The table lists the mean nearest-neighbour distance and surface energy of 17 films that contain lanthanum, calculated with LDA in CP2K.

| crystal | crystal structure | film | mean nearest-neighbour distance (Å) | surface energy (J/m²) |
|---|---|---|---|---|
| LaC2(110) | I4/mmm | 14.0 Å | 1.725 | 0.77 |
| LaB6(110) | Pm-3m | 8.8 Å | 1.849 | 3.18 |
| LaCuO2(11-20) | R-3m | 3.9 Å | 1.878 | 0.83 |
| LaAlO3(100) | I4/mcm | 5.4 Å | 1.926 | 1.55 |
| KLaTi2O6(100) | I-42m | 5.5 Å | 1.954 | 1.11 |
| LaCo2B2(100) | I4/mmm | 7.1 Å | 2.102 | 2.62 |
| LaYO3(11-20) | P3m1 | 5.7 Å | 2.183 | 1.48 |
| LaSO(110) | Cmce | 8.1 Å | 2.191 | 1.20 |
| LaNi2P2(100) | I4/mmm | 6.0 Å | 2.329 | 1.68 |
| LaNi2Ge2(100) | I4/mmm | 8.3 Å | 2.420 | 1.54 |
| LaNi2Si(11-20) | R-3m | 8.0 Å | 2.422 | 1.76 |
| LaGa3Cu(100) | I4mm | 6.4 Å | 2.572 | 1.34 |
| LaAl2Ge2(11-20) | P-3m1 | 6.4 Å | 2.608 | 1.07 |
| LaAs2(001) | P2_1/c | 5.1 Å | 2.654 | 1.13 |
| La2Ni2I(11-20) | P-6m2 | 8.1 Å | 2.690 | 1.14 |
| LaHg2(11-20) | P6/mmm | 5.0 Å | 3.104 | 1.07 |
| La3Pb7(100) | Cmmm | 9.5 Å | 3.204 | 0.83 |

Mean nearest-neighbour distance does not follow surface energy in any clear way across these crystals. The surface energy hardly separates KLaTi2O6(100) (1.11 J/m²) from LaAs2(001) (1.13 J/m²). Their mean nearest-neighbour distance does: 1.954 Å against 2.654 Å. Mean nearest-neighbour distance ranges from 1.725 Å for LaC2(110) to 3.204 Å for La3Pb7(100).